Below are the electron affinity, minimum direct gap and ionisation energy of 7 films that contain antimony. The calculations used PBE+D3(BJ) as implemented in SIESTA 5.4.2. The geometries used here come from earlier relaxations with PBEsol.

| crystal | crystal structure | film | electron affinity (eV) | minimum direct gap (eV) | ionisation energy (eV) |
|---|---|---|---|---|---|
| ZnSb2O6(001) | P4_2/mnm | 14.0 Å | 6.22 | 0.674 | 6.899 |
| In6SbAs2P3(10-10) | P31m | 6.4 Å | 4.13 | 1.278 | 5.035 |
| Al4Ga2Sb3P3(11-20) | – | 9 Å, P at the surface | 4.24 | 0.674 | 4.912 |
| GaInSb2(11-20) | P3m1 | 6.7 Å | 4.21 | 0.975 | 4.754 |
| AlIn2Sb3(100) | I-4m2 | 4.5 Å | 3.53 | 1.170 | 4.704 |
| GaSb(10-10) | wurtzite | 14.9 Å | 3.78 | 0.692 | 4.297 |
| Al4Ga2Bi3Sb3(11-20) | – | 9 Å, Bi at the surface | 3.57 | 1.070 | 4.106 |

Crystals with a larger electron affinity mostly have a smaller minimum direct gap. In6SbAs2P3(10-10) and Al4Ga2Bi3Sb3(11-20) run counter to this tendency. The electron affinity of In6SbAs2P3(10-10) (4.13 eV) exceeds that of Al4Ga2Bi3Sb3(11-20) (3.57 eV), whereas the minimum direct gap of In6SbAs2P3(10-10) (1.278 eV) is larger than that of Al4Ga2Bi3Sb3(11-20) (1.070 eV). The electron affinity hardly separates In6SbAs2P3(10-10) (4.13 eV) from GaInSb2(11-20) (4.21 eV). Their minimum direct gaps, 1.278 eV and 0.975 eV, are clearly apart. The mean minimum direct gap is 1.141 eV among the 3 crystals that contain indium and 0.778 eV among the rest.